We run PBEsol calculations in SIESTA on 10 crystals that contain calcium and collect their shear modulus, bulk modulus and volume per atom in the table below.

```
crystal,structure,shear modulus (GPa),bulk modulus (GPa),volume per atom (Å³)
CaCdAg4I2N2,I4/mmm,22.2,81.07,19.4
Ca6SiGeO2,Fm-3m,54.4,64.29,20.4
CaMgCuS3,P-62m,13.8,63.13,20.5
Ca3GeO,Pm-3m,53.0,61.16,20.5
Ca3AuN,Pm-3m,37.1,65.42,21.7
CaWS4,I4_1/a,13.9,47.00,23.1
CaMg2Sb2,P-3m1,28.2,42.89,27.9
Ca3Te2Se,P-6m2,25.5,45.18,29.5
CaMg2Bi2,P-3m1,24.5,39.04,29.8
CaTe,rock salt,27.1,43.04,31.5
```

CaTe has the largest volume per atom in the table, 31.5 Å³, and CaCdAg4I2N2 has the smallest, 19.4 Å³. If we compare any two crystals, the one with the larger volume per atom most often has the lower bulk modulus. One exception shows up with Ca3AuN and CaMgCuS3: Ca3AuN has the larger volume per atom (21.7 Å³ against 20.5 Å³), and still its bulk modulus is higher, 65.42 GPa against 63.13 GPa.